For 7 crystals of space group I-4m2 that contain fluorine we ran r2SCAN calculations in VASP. The table shows the resulting volume per atom, density and band gap. Unlike the other columns, the mean atomic mass is taken from the formula and not from the calculations.

```
crystal  mean atomic mass (u)  volume per atom (Å³)  density (g/cm³)  band gap (eV)
CsAlF4                   39.3                  19.1              3.4           7.67
KAlF4                    23.7                  15.1              2.6           7.51
KScF4                    26.7                  16.1              2.7           6.46
KGaF4                    30.8                  15.6              3.3           6.14
KInF4                    38.3                  16.6              3.8           4.85
CaMgNF                   24.3                  13.4              3.0           1.31
Au4NF                   136.8                  16.9             13.4           0.00
```

The largest volume per atom in the table belongs to CsAlF4 (19.1 Å³). The smallest volume per atom belongs to CaMgNF (13.4 Å³). On the whole, a larger volume per atom goes with a higher mean atomic mass in this table. Expect some exceptions. Not every pair follows this. For CsAlF4 the volume per atom is 19.1 Å³ and the mean atomic mass is 39.3 u. For Au4NF they are 16.9 Å³ and 136.8 u. So the larger volume per atom here comes with the lower mean atomic mass. Here is a clean group trend in volume per atom, increasing at every step: KAlF4 15.1 Å³, KGaF4 15.6 Å³, KInF4 16.6 Å³.